**Net spin moments per atom for a set of crystals of three elements**

For this exercise we took 17 crystals of three elements and calculated their net spin moments per atom with PBE0, using VASP 6.6.1. The results are in the table. Before these calculations, the crystal structures had been relaxed with PBE. The column with the mean atomic mass was taken from the formulas, not from the calculations.

```
crystal   structure  net moment per atom (μB)  mean atomic mass (u)
MnCdSe2         R3m                       1.2                 81.32
CrAgS2          R3m                       0.8                 56.00
Mn3TeO6         R-3                       1.5                 38.84
Mn3CdSe4       P3m1                       1.9                 74.14
CoNiF4         Cmmm                       0.2                 32.27
LiCoF4     I4_1/amd                       0.7                 23.64
BaMnSb2      I4/mmm                       0.0                108.95
VCrO3           R32                       0.0                 30.19
K2CoF4       I4/mmm                       0.0                 30.45
MgMnSe2       P-4m2                       0.0                 59.30
GdScO3         P3m1                       1.4                 50.04
ZnCr2O4      spinel                       0.9                 33.34
MnZn4S5        P3m1                       0.5                 47.68
ErNbO4         Cmmm                       0.5                 54.03
LiMnO2         Pmmn                       0.0                 23.47
Gd2TeO2      I4/mmm                       2.8                 94.82
MgMnTe2       P-4m2                       0.0                 83.61
```

We also compared the net spin moment per atom with the mean atomic mass, but in this table the two showed no clear relation. Averaged over the 3 crystals that contain tellurium, the net spin moment per atom was 1.4 μB. Averaged over the others, it was 0.6 μB.